**A table of formation energy and density for crystals of two elements**

In this example, VASP 6.6.1 and SOGGA11 were used to calculate the formation energy and density for 8 crystals of two elements, and the results are collected in the table below.

| crystal | formation energy (eV/atom) | density (g/cm³) |
|---|---|---|
| Hf3N4 (C2/m) | -1.709 | 10.65 |
| VMo7 (P4/mmm) | -0.066 | 9.78 |
| Hf3As4 (C2/m) | -1.064 | 8.62 |
| Mo3P2 (P4/mbm) | -0.304 | 8.10 |
| Al2Mo3 (P4/mbm) | 0.038 | 7.42 |
| Hf3P4 (C2/m) | -1.238 | 7.42 |
| Si2Sn (I4_1/amd) | 0.136 | 3.96 |
| Si2C (I4_1/amd) | 0.112 | 2.94 |

As a general pattern, the formation energy tends to be lower where the density is higher. Some crystals may not follow it. Not every pair follows it. Compare VMo7 and Hf3P4: the density of VMo7 is 9.78 g/cm³, that of Hf3P4 is 7.42 g/cm³, but for the formation energy we find -0.066 eV/atom for VMo7 and -1.238 eV/atom for Hf3P4, so the formation energy of VMo7 is higher. A clear trend appears in Hf3N4 -1.709 eV/atom, Hf3P4 -1.238 eV/atom, Hf3As4 -1.064 eV/atom. Going down the group for the one element that changes, the formation energy goes up at every step. Looking down the column, Si2Sn has the highest formation energy in the table (0.136 eV/atom), while Hf3N4 has the lowest (-1.709 eV/atom).